Crystals of space group Pm-3m that contain carbon: density and volume per atom

Here I have collected density and volume per atom for 10 crystals of space group Pm-3m that contain carbon. All values were calculated with r2SCAN, using GPAW 26.7.0.

| crystal | density (g/cm³) | volume per atom (Å³) |
|---|---|---|
| NbC | 6.28 | 13.9 |
| AlCo3C | 7.09 | 10.1 |
| Zr3TaC4 | 8.37 | 12.5 |
| CdNi3C | 8.90 | 11.2 |
| TaNb3C4 | 9.42 | 11.2 |
| YRh3C | 9.42 | 14.4 |
| ZrRu3C | 9.98 | 13.5 |
| TiTa3C4 | 12.16 | 10.9 |
| ZrTa3C4 | 12.29 | 11.5 |
| Ta3MoC4 | 13.04 | 10.9 |

The volume per atom is largest for YRh3C, with 14.4 Å³, and smallest for AlCo3C, with 10.1 Å³. In this table I see no clear relation between volume per atom and density. To get the density in g/cm³, take the mean atomic mass in u, divide it by the volume per atom in Å³, and multiply by 1.6605.